## Calculated ionisation energy and electron affinity for films that contain germanium

What follows is a table of 10 films that contain germanium. The ionisation energy and electron affinity in it were calculated at the LDA level with CP2K 2026.2. Before these calculations, the structures had been relaxed with a different method, PBEsol.

```
crystal           crystal structure                    film  ionisation energy (eV)  electron affinity (eV)
Si3Ge2Sn(11-20)                P3m1         6.0 Å, H-capped                    4.63                     3.1
Si2Ge3Sn(100)                 I-4m2         6.1 Å, H-capped                    4.35                     3.3
SiGe3Sn2(11-20)                P3m1         6.3 Å, H-capped                    4.56                     3.3
SiGe2C(11-20)                  P3m1                   7.0 Å                    4.53                     4.3
ZrGe2O6(10-11)                    –  12 Å, O at the surface                    7.37                     4.4
Ge4SnTe3Se2(010)                 Cm                   6.2 Å                    4.92                     4.4
Si5Ge3C2(100)                  Imm2                   3.5 Å                    5.16                     4.5
MgGeN2(11-20)                   R3m                   4.8 Å                    5.33                     4.7
Si2GeN4(010)                 P2_1/m                   4.4 Å                    6.27                     5.6
SiGeO4(100)                  Pmn2_1                   7.0 Å                    7.20                     6.2
```

- If you sort by electron affinity, SiGeO4(100) comes out on top with 6.2 eV and Si3Ge2Sn(11-20) at the bottom with 3.1 eV.
- Ionisation energy and electron affinity broadly move in the same direction in this set: a higher ionisation energy tends to come with a larger electron affinity.
- ZrGe2O6(10-11) and MgGeN2(11-20) go against the trend. The ionisation energy is higher for ZrGe2O6(10-11) (7.37 eV versus 5.33 eV), but the electron affinity of ZrGe2O6(10-11) (4.4 eV) is smaller than that of MgGeN2(11-20) (4.7 eV).
- The 4 crystals that contain tin have a mean electron affinity of 3.5 eV, and the rest have a mean of 5.0 eV.